The table holds 16 crystals that contain copper. It lists their mean nearest-neighbour distance and density. The unnamed code was used to compute these with r2SCAN. Mean atomic mass is taken from the formula. It is not part of the computed results.

| crystal | structure | mean atomic mass (u) | mean nearest-neighbour distance (Å) | density (g/cm³) |
|---|---|---|---|---|
| Cu2SeC2SN2 | Pm | 36.27 | 1.489 | 3.309 |
| AlNi2Cu3O6 | C2/m | 35.92 | 1.843 | 5.855 |
| Zn7CuO8 | Amm2 | 40.57 | 1.961 | 5.759 |
| InCu2BS4 | I-4 | 47.62 | 2.107 | 4.528 |
| Cu3AsS4 | P-43m | 49.23 | 2.274 | 4.491 |
| CuPtS2 | P4/mmm | 80.69 | 2.467 | 8.802 |
| TiCu4Ru | F-43m | 67.19 | 2.499 | 8.949 |
| NbCu6Mo | P4/mmm | 71.27 | 2.544 | 9.218 |
| ZnCu2GeTe4 | I-4 | 96.94 | 2.580 | 5.921 |
| RbNaCuBr4 | I-4m2 | 70.23 | 2.648 | 3.199 |
| SrZn3Cu2 | P6/mmm | 68.48 | 2.656 | 6.609 |
| TiTaCu2 | Heusler | 88.98 | 2.662 | 10.176 |
| Cs2InCuCl6 | Fm-3m | 65.69 | 2.761 | 4.082 |
| CuAg2Sn | Pm | 99.50 | 2.787 | 9.536 |
| Y3Mg3CuAg2 | Amm2 | 68.77 | 2.856 | 5.021 |
| CuAg11Sn4 | Fmm2 | 107.81 | 2.904 | 9.703 |

- The mean atomic mass mostly grows with the mean nearest-neighbour distance. A few crystals may break this pattern.
- Cs2InCuCl6 and CuPtS2 go against this tendency. Cs2InCuCl6 has the larger mean nearest-neighbour distance, 2.761 Å against 2.467 Å. Yet its mean atomic mass is lower, 65.69 u against 80.69 u.
- The largest mean nearest-neighbour distance belongs to CuAg11Sn4, with 2.904 Å. The smallest belongs to Cu2SeC2SN2, with 1.489 Å.